Table of volume per atom, density and density of states near the Fermi level for crystals that contain carbon

The table lists volume per atom, density and density of states near the Fermi level for 9 crystals that contain carbon, all calculated with SOGGA in VASP 6.6.1.

| crystal | structure | volume per atom (Å³) | density (g/cm³) | DOS within 0.2 eV of the Fermi level (states/eV per atom) |
|---|---|---|---|---|
| ZrHf2CN2 | Imm2 | 11.7 | 11.5 | 0.260 |
| HfTa3C4 | Pmmm | 11.2 | 14.3 | 0.312 |
| ZrTa3C4 | Pmmm | 11.3 | 12.6 | 0.320 |
| TiTa3C4 | Pmmm | 10.7 | 12.4 | 0.330 |
| Ta3MoC4 | Pmmm | 10.7 | 13.3 | 0.384 |
| SiGeC | Ima2 | 13.2 | 4.7 | 0.386 |
| Nb4CN2 | I-4m2 | 11.8 | 8.3 | 0.460 |
| Hf4CN2 | I-4m2 | 13.2 | 13.6 | 0.552 |
| Ti6AlSnC2 | Fm-3m | 14.4 | 5.3 | 0.685 |

Where the volume per atom was larger, the density of states near the Fermi level was mostly higher too. Against this tendency, ZrHf2CN2 had a larger volume per atom than Ta3MoC4 (11.7 Å³ and 10.7 Å³) but a lower density of states near the Fermi level (0.260 states/eV per atom and 0.384 states/eV per atom). Crystals that contain tantalum, 4 in all, averaged 11.0 Å³ in volume per atom, against 12.9 Å³ for the remaining ones. Down the group (TiTa3C4 10.7 Å³, ZrTa3C4 11.3 Å³, HfTa3C4 11.2 Å³), the volume per atom went up at some steps and down at others. A similar volume per atom (11.7 Å³ for ZrHf2CN2, 11.8 Å³ for Nb4CN2) did not mean a similar density of states near the Fermi level, which came out as 0.260 states/eV per atom and 0.460 states/eV per atom.